Mean nearest-neighbour distance, minimum optical phonon frequency and bulk modulus of crystals of four elements: calculated values

The mean nearest-neighbour distance, minimum optical phonon frequency and bulk modulus of 11 crystals of four elements have been calculated with SevenNet-0, using SevenNet 0.13.0. The results are collected in the following table.

| crystal | structure | mean nearest-neighbour distance (Å) | min. optical phonon at Γ (cm⁻¹) | bulk modulus (GPa) |
|---|---|---|---|---|
| FePbCO2 | P4/mmm | 2.0887 | -146.6 | 92.13 |
| SiGe2SnO8 | Immm | 1.8653 | -144.0 | 197.10 |
| LaYNi2O6 | P4/mmm | 2.0553 | -132.5 | 161.42 |
| BaPbSeS | R3m | 3.1313 | 16.8 | 40.34 |
| ZrHf4W3C8 | Cm | 2.2370 | 35.7 | 269.83 |
| ZrSn3TeS7 | R3m | 2.6148 | 39.5 | 29.19 |
| InCuSeS | Cc | 2.3996 | 52.9 | 52.45 |
| CsTiSeO | Pmm2 | 2.3466 | 53.2 | 35.69 |
| EuZrS2F2 | P4mm | 2.5100 | 81.9 | 102.14 |
| HfTaNbN3 | Amm2 | 2.2545 | 87.8 | 292.41 |
| Y2TaNbO8 | P2 | 1.9928 | 110.2 | 127.51 |

The minimum optical phonon frequency ranges from -146.6 cm⁻¹ for FePbCO2 to 110.2 cm⁻¹ for Y2TaNbO8. No clear relation between the minimum optical phonon frequency and the mean nearest-neighbour distance is seen in this table. The 5 crystals that contain oxygen have a mean minimum optical phonon frequency of -51.9 cm⁻¹. For the others, the mean is 52.4 cm⁻¹. Where a phonon frequency in the table is negative, it is imaginary, and the structure is thereby shown not to be stable in this form. These calculations do not establish that all of the crystals can be made. Some of them exist only on paper.